Table of volume per atom and density for crystals that contain titanium

In this experiment 13 crystals that contain titanium were calculated with SevenNet-l3i5+D3(BJ) in SevenNet, and their volume per atom and density are set out below. Mean atomic masses were obtained from the formulae rather than computed.

```
crystal     structure  volume per atom (Å³)  mean atomic mass (u)  density (g/cm³)
Ti2SnPb3O9       Cmmm                12.811                  65.3             8.47
Ba2HfTiO6        Pmm2                13.899                  59.7             7.13
BaTiO3            R3m                13.139                  46.6             5.89
La2Ti2O7       Cmc2_1                12.655                  44.1             5.79
Mg2HfTiO6          R3                10.853                  37.1             5.68
Ca2TiSnO6      P4/mmm                12.356                  34.3             4.61
TiGe2O6            C2                15.147                  32.1             3.52
SrCaTi2O6      P4/mmm                11.762                  31.9             4.51
Sc2TiGeO7      Cmc2_1                10.918                  29.3             4.46
CaTiO3         I4/mcm                11.248                  27.2             4.01
TiO2         I4_1/amd                11.509                  26.6             3.84
Mg2TiGeO6          Cc                12.198                  26.5             3.61
Ti3SiO8          P3m1                22.635                  25.0             1.83
```

The mean atomic mass and the density broadly go together: crystals whose mean atomic mass is higher mostly have a higher density. A departure from this is found for TiGe2O6 and CaTiO3. Although the mean atomic mass of TiGe2O6 is higher (32.1 u versus 27.2 u), its density is lower (3.52 g/cm³ versus 4.01 g/cm³). Because the atoms of TiGe2O6 take up more room than those of CaTiO3, at 15.147 Å³ compared with 11.248 Å³, TiGe2O6 is the less dense of the two in spite of its heavier atoms. Of the crystals in the table, Ti2SnPb3O9 has the highest density, at 8.47 g/cm³, and Ti3SiO8 the lowest, at 1.83 g/cm³.